### Calculated values of formation energy and mean nearest-neighbour distance for crystals of two elements

The table lists the formation energy and mean nearest-neighbour distance of 19 crystals of two elements, calculated with PBEsol in GPAW 26.7.0.

| crystal | structure | formation energy (eV/atom) | mean nearest-neighbour distance (Å) |
|---|---|---|---|
| BP | NiAs type | 0.6744 | 2.16 |
| Co2Os | C2/c | 0.0532 | 2.47 |
| RhRu | R-3m | 0.0516 | 2.67 |
| SiGe | I2_12_12_1 | 0.0138 | 2.38 |
| TaNb | CsCl type | −0.0002 | 2.84 |
| Pd3Pt | Cu3Au type | −0.0182 | 2.75 |
| Al3Cu | Cmmm | −0.0487 | 2.72 |
| InAu | CsCl type | −0.1184 | 2.96 |
| SnS2 | rutile | −0.2738 | 2.51 |
| Pd3Sn7 | Im-3m | −0.3270 | 2.81 |
| AgCl | wurtzite | −0.4017 | 2.54 |
| In3Pd2 | P-3m1 | −0.5082 | 2.74 |
| Ta2S5 | C2/m | −0.6721 | 2.28 |
| ZrIr2 | cubic Laves | −0.6771 | 2.74 |
| Ga2S3 | Cc | −0.6825 | 2.27 |
| TiRu | CsCl type | −0.7407 | 2.64 |
| ZrIr | CsCl type | −0.7604 | 2.83 |
| VO2 | rutile | −2.3732 | 1.91 |
| Ta2O5 | C2/c | −2.8554 | 1.90 |

BP had the highest formation energy, at 0.6744 eV/atom, and Ta2O5 the lowest, at −2.8554 eV/atom. No clear relation between the mean nearest-neighbour distance and the formation energy appeared in this table.